This table gives the formation energy and mean nearest-neighbour distance of 15 crystals of space group R3m. All values were calculated with LDA using VASP.

| crystal | formation energy (eV/atom) | mean nearest-neighbour distance (Å) |
|---|---|---|
| MgZnO2 | -2.3402 | 1.950 |
| AlTlAsP | -0.1233 | 2.471 |
| Ga4InP5 | -0.3520 | 2.349 |
| MgSnSb2 | -0.0597 | 2.757 |
| Al3GaAsP3 | -0.5140 | 2.360 |
| ZnSiN2 | -0.8159 | 1.769 |
| AlCuSeS | -0.7069 | 2.252 |
| SnBiSbTe4 | -0.1991 | 3.055 |
| TaNi3CuW | -0.0633 | 2.459 |
| Ag4HgRh2Si | 0.0010 | 2.558 |
| BaSrTi2O6 | -3.5556 | 2.079 |
| BeGeSb2 | 0.1076 | 2.471 |
| Pt4Si3Ge | -0.5283 | 2.486 |
| In5AsP4 | -0.2080 | 2.532 |
| Zr2Hf2Ti3N7 | -2.1565 | 2.170 |

Of the crystals in the table, BeGeSb2 has the highest formation energy (0.1076 eV/atom) and BaSrTi2O6 the lowest (-3.5556 eV/atom). As a rule, though with some exceptions, I find a larger mean nearest-neighbour distance for crystals whose formation energy is higher. The tendency does not hold for BeGeSb2 and SnBiSbTe4. The formation energy of BeGeSb2 is higher (0.1076 eV/atom, against -0.1991 eV/atom for SnBiSbTe4). Its mean nearest-neighbour distance is smaller (2.471 Å, against 3.055 Å).

Whether all of these crystals can be prepared is not something these calculations show. Several exist only as hypothetical structures.